### Crystals of space group I4/mmm that contain sulfur and their formation energy and density

We calculated the formation energy and density of 14 crystals of space group I4/mmm that contain sulfur with PET-MAD-S 1.6, using UPET, and collected the results in the table. The mean atomic mass column needs no calculation of the crystal. The formula fixes it.

```
crystal,formation energy (eV/atom),density (g/cm³),mean atomic mass (u)
Ge5Te3S2,-0.021,5.536,81
Ga2TeS2,-0.075,5.481,66
Ge2SnS3,-0.239,4.580,60
Sn3Te2S,-0.284,5.922,107
Sn5Te3S2,-0.295,5.837,104
Cd3Te2S,-0.487,6.668,104
Pb5Te3S2,-0.548,7.718,148
Pb8Te4Se3S,-0.559,7.851,152
SnPb4S5,-0.648,6.971,111
Pb4Se3S,-0.685,7.894,137
Pb3SeS2,-0.693,7.644,127
Cd3SeS2,-0.713,6.297,80
SrLi2Ta2S7,-1.353,4.740,57
Ba3Sc2S6,-2.395,3.767,63
```

Sorting by formation energy does not sort the crystals by density in any clear way, so the two seem unrelated in this table.